For 14 crystals of space group Imma, the mean nearest-neighbour distances were calculated with MACE-MPA-0+D3(BJ) in MACE. The results are given in the following table. The mean atomic mass is included for reference. It is determined by the formula, not by the calculations.

| crystal | mean nearest-neighbour distance (Å) | mean atomic mass (u) |
|---|---|---|
| SiO2 | 1.6142 | 20.0 |
| MgAlGaO4 | 1.9431 | 26.4 |
| MgScGaO4 | 2.0112 | 29.0 |
| MgGa2O4 | 1.9198 | 32.5 |
| ScZnGaO4 | 2.0206 | 34.9 |
| Y2AlGaN4 | 2.2140 | 41.3 |
| LaAlO3 | 2.0190 | 42.8 |
| InGaZnO4 | 2.0357 | 44.8 |
| Ca3SiSe | 2.8061 | 45.5 |
| RbNbWO6 | 2.0763 | 50.9 |
| LaZrNO2 | 2.1729 | 55.2 |
| Y2Cu2SeSO2 | 2.3288 | 56.0 |
| ZrSnS4 | 2.5687 | 56.4 |
| LaYI2O2 | 2.6552 | 85.6 |

The data indicate that mean nearest-neighbour distance and mean atomic mass tend to increase together. A larger mean nearest-neighbour distance is mostly accompanied by a higher mean atomic mass. The tendency is not followed by Ca3SiSe and Y2Cu2SeSO2. Here Ca3SiSe has the larger mean nearest-neighbour distance, 2.8061 Å compared with 2.3288 Å, while its mean atomic mass of 45.5 u is lower than the value of 56.0 u for Y2Cu2SeSO2.

Another case of this kind is found in Y2AlGaN4 and InGaZnO4. The mean nearest-neighbour distance of Y2AlGaN4, 2.2140 Å, is larger than that of InGaZnO4, 2.0357 Å. Nevertheless, the mean atomic mass of Y2AlGaN4 (41.3 u) is lower than that of InGaZnO4 (44.8 u). Of the crystals in the table, Ca3SiSe has the largest mean nearest-neighbour distance, at 2.8061 Å, and SiO2 has the smallest, at 1.6142 Å.